Using CP2K 2026.2 at the optB88-vdW level, the minimum optical phonon frequency and density were worked out for 8 crystals of space group P3m1 that contain arsenic, as the table shows.

| crystal | min. optical phonon at Γ (cm⁻¹) | density (g/cm³) |
|---|---|---|
| GaInAsN | 24.8 | 5.7 |
| In2SbAs | 30.5 | 5.3 |
| GaIn2Sb2As | 31.1 | 5.3 |
| CdHgAsCl | 31.8 | 5.6 |
| AlInBiAs | 32.5 | 5.6 |
| ZnCdAsCl | 56.0 | 4.4 |
| Al3BAs2P2 | 68.9 | 3.2 |
| AlAsN2 | 97.9 | 3.8 |

The highest density belonged to GaInAsN (5.7 g/cm³), the lowest to Al3BAs2P2 (3.2 g/cm³). The density and the minimum optical phonon frequency tended to move in opposite directions in this table.

The tendency did not hold for CdHgAsCl and In2SbAs. Although CdHgAsCl had the higher density, 5.6 g/cm³ against 5.3 g/cm³, its minimum optical phonon frequency was higher (31.8 cm⁻¹ against 30.5 cm⁻¹). AlInBiAs and GaIn2Sb2As likewise went against the trend. With 5.6 g/cm³, AlInBiAs had a higher density than GaIn2Sb2As with 5.3 g/cm³, while the minimum optical phonon frequency of AlInBiAs, 32.5 cm⁻¹, was higher than that of GaIn2Sb2As, 31.1 cm⁻¹. For the 4 crystals that contain indium, the average density was 5.5 g/cm³. The remaining crystals averaged 4.2 g/cm³.